Here we look at 7 crystals of space group Cmc2_1. Their lattice parameter a and lattice parameter b were calculated in the unnamed code with HSE06+D3(BJ), and the table below shows the results.

```
crystal,a (Å),b (Å)
AlGaO3,2.97,13.7887
GaInO3,3.24,14.6812
In2O3,3.30,13.7383
GaInSeS2,3.82,19.0440
In2Se3,4.07,19.4179
In2S3,3.92,18.4790
GaInS3,3.74,18.7915
```

The lattice parameter a is largest for In2Se3, at 4.07 Å, and smallest for AlGaO3, at 2.97 Å. Crystals with a larger lattice parameter b tend to have a larger lattice parameter a as well. Contrary to this tendency, AlGaO3 has a larger lattice parameter b than In2O3 (13.7887 Å against 13.7383 Å), while its lattice parameter a is smaller (2.97 Å against 3.30 Å). Averaged over the 3 crystals that contain oxygen, the lattice parameter a comes to 3.17 Å, compared with 3.89 Å for the rest of the table. Going down the group in In2O3 3.30 Å, In2S3 3.92 Å, In2Se3 4.07 Å, the lattice parameter a increases from one member to the next.